Distance to the site's neighbours and change in volume per atom for a set of point defects in crystals that contain arsenic

All values in the table are calculated. They cover the distance to the site's neighbours and change in volume per atom of 14 point defects in crystals that contain arsenic and come from PBE runs in VASP.

| crystal | crystal structure | defect | mean distance to neighbours (Å) | change in volume (%) |
|---|---|---|---|---|
| Al5AsP4 | R3m | 20% Ge | 2.39 | 0.815 |
| InBBiAs | R3m | 25% Se | 2.42 | 0.318 |
| Al4SbAsP2 | R3m | Si-doped, cell of 32 atoms | 2.43 | -2.014 |
| GaAs | zinc blende | S-doped, cell of 32 atoms | 2.51 | 0.648 |
| AlIn2As3 | I-4m2 | Ga-doped, cell of 30 atoms | 2.53 | 0.216 |
| AlTlAsP | Pmm2 | Si-doped, cell of 32 atoms | 2.53 | 0.445 |
| Al2Ga2BiAs3 | Pm | S-doped, cell of 32 atoms | 2.57 | 0.451 |
| Al4AsP3 | R3m | Sn-doped, cell of 32 atoms | 2.60 | 1.656 |
| NbAs | I4_1md | 5.56% Zr | 2.68 | 0.833 |
| AlGa3SbAs3 | P3m1 | Sn-doped, cell of 32 atoms | 2.69 | 1.978 |
| Ga2In2As3P | R3m | Sn-doped, cell of 32 atoms | 2.72 | 1.476 |
| In5SbAs4 | I-4m2 | 10% Sn | 2.72 | 1.451 |
| Ga4InAs3P2 | R3m | 16.7% Bi | 2.74 | 3.782 |
| In2SbAs | R3m | 12.5% Se | 2.84 | 1.140 |

Of these crystals, Ga4InAs3P2 with 16.7% Bi has the largest change in volume per atom, at 3.782 %, whilst Si-doped Al4SbAsP2 has the smallest change in volume per atom, at -2.014 %. The distance to the site's neighbours generally follows the change in volume per atom: where one is larger, the other is usually larger. Not every pair fits. Al5AsP4 with 20% Ge has a change in volume per atom of 0.815 % and Ga-doped AlIn2As3 one of 0.216 %, yet the distance to the site's neighbours of Al5AsP4 with 20% Ge (2.39 Å) is smaller than that of Ga-doped AlIn2As3 (2.53 Å). A second case of this kind involves Sn-doped AlGa3SbAs3 and In2SbAs with 12.5% Se: with a change in volume per atom of 1.978 % against 1.140 %, Sn-doped AlGa3SbAs3 has the larger change in volume per atom of the two, but a distance to the site's neighbours of 2.69 Å, which is smaller than the 2.84 Å found for In2SbAs with 12.5% Se.